Table of elastic constant C12 and mean nearest-neighbour distance: crystals of space group R3m

Listed here are the elastic constant C12 and mean nearest-neighbour distance of 10 crystals of space group R3m, as obtained from LDA calculations run in VASP.

| crystal | C12 (GPa) | mean nearest-neighbour distance (Å) |
|---|---|---|
| GeTe | 20.21 | 2.8256 |
| GeSe | 26.84 | 2.6672 |
| GeS | 30.59 | 2.5462 |
| AlBP2 | 50.04 | 2.0657 |
| Cd2SeS | 50.48 | 2.5270 |
| ZnCdSeS | 52.24 | 2.3751 |
| Al2AsP | 53.19 | 2.3797 |
| Zn2SeS | 55.18 | 2.3261 |
| Zn3Cd2Se2S3 | 56.91 | 2.3981 |
| MgGeN2 | 100.32 | 1.8630 |

If one sorts the crystals by elastic constant C12, the mean nearest-neighbour distance mostly moves the other way: a higher elastic constant C12 tends to come with a smaller mean nearest-neighbour distance. One exception is Zn3Cd2Se2S3. Its elastic constant C12 is higher than that of AlBP2 (56.91 GPa against 50.04 GPa), and still its mean nearest-neighbour distance, at 2.3981 Å, is larger than that of AlBP2, at 2.0657 Å.

The elastic constant C12 hardly differs between AlBP2 (50.04 GPa) and Cd2SeS (50.48 GPa), while the mean nearest-neighbour distance does: 2.0657 Å for AlBP2, 2.5270 Å for Cd2SeS. Along GeS 30.59 GPa, GeSe 26.84 GPa, GeTe 20.21 GPa, where only one element moves down its group, the elastic constant C12 falls step by step. Of the crystals in the table, MgGeN2 has the highest elastic constant C12 (100.32 GPa) and GeTe the lowest (20.21 GPa).